Volume per atom and density of crystals that contain silicon

The volume per atom and density shown here were calculated for 8 crystals that contain silicon with VASP 6.6.1 at the AM05 level. Unlike the other values, the mean atomic mass comes directly from the formula.

| crystal | volume per atom (Å³) | density (g/cm³) | mean atomic mass (u) |
|---|---|---|---|
| SiO2 (P6_422) | 13.9 | 2.4 | 20.03 |
| SrAuSi3 (I4mm) | 18.9 | 6.5 | 73.77 |
| SiC (rock salt) | 8.2 | 4.1 | 20.05 |
| TiSi2 (Fddd) | 13.7 | 4.2 | 34.68 |
| LaRuSi3 (I4mm) | 17.6 | 6.1 | 64.85 |
| SrAlSi (P-6m2) | 24.2 | 3.3 | 47.56 |
| BaSi (Cmcm) | 30.7 | 4.5 | 82.71 |
| FeSi2 (P4/mmm) | 12.1 | 5.1 | 37.34 |

- At 6.5 g/cm³, the density of SrAuSi3 is the highest in the table. At 2.4 g/cm³, that of SiO2 is the lowest.
- Most crystals with a higher density also have a higher mean atomic mass, with some exceptions.
- The trend does not always hold. TiSi2 has a higher density than SrAlSi (4.2 g/cm³ against 3.3 g/cm³), yet its mean atomic mass is lower: 34.68 u compared with 47.56 u.
- Although the atoms of SrAlSi are heavier than those of TiSi2, SrAlSi is less dense. The reason is its larger volume per atom, 24.2 Å³ compared with 13.7 Å³. Density is mean atomic mass divided by volume per atom, so the extra volume outweighs the extra mass.
- A further case is LaRuSi3 against BaSi. Although LaRuSi3 has the higher density (6.1 g/cm³ versus 4.5 g/cm³), its mean atomic mass is lower, at 64.85 u compared with 82.71 u for BaSi.
- Volume per atom explains why BaSi is less dense than LaRuSi3 despite its heavier atoms: 30.7 Å³ for BaSi against 17.6 Å³ for LaRuSi3. Density equals mean atomic mass over volume per atom, so the volume difference decides the comparison.